This table collects calculated maximum shift of a host atom, defect formation energy and density of states near the Fermi level for 7 point defects in crystals that contain nitrogen, obtained with PBE in VASP 6.6.1.

```
crystal,crystal structure,defect,max. shift of a host atom (Å),defect formation energy (eV),DOS within 0.4 eV of the Fermi level (states/eV per atom)
VMoN2,P-3m1,"V-on-Mo antisite, cell of 36 atoms",0.04,-1.21,0.5
CrWMo2N4,P-3m1,"Mo-on-Cr antisite, cell of 32 atoms",0.05,0.47,0.5
TaN,P-62m,"Ta vacancy (6-fold site), cell of 35 atoms",0.11,1.13,0.2
Hf2TiCN2,Imm2,"C-on-N antisite (site 2 of 2), cell of 30 atoms",0.05,1.56,0.3
TiMoN,P31m,"N vacancy (site 2 of 2), cell of 26 atoms",0.05,3.43,0.6
Ti2N,P4_2/mnm,"N vacancy, cell of 23 atoms",0.06,4.26,0.6
HfMoN2,P-6m2,"C interstitial, cell of 37 atoms",0.78,4.31,0.3
```

- In this table, defect formation energy and maximum shift of a host atom tend to rise together.
- The N vacancy in TiMoN has a higher defect formation energy than the Ta vacancy in TaN (3.43 eV against 1.13 eV), yet its maximum shift of a host atom is smaller: 0.05 Å against 0.11 Å.
- The largest maximum shift of a host atom in the table belongs to the C interstitial in HfMoN2 (0.78 Å), the smallest to the V-on-Mo antisite in VMoN2 (0.04 Å).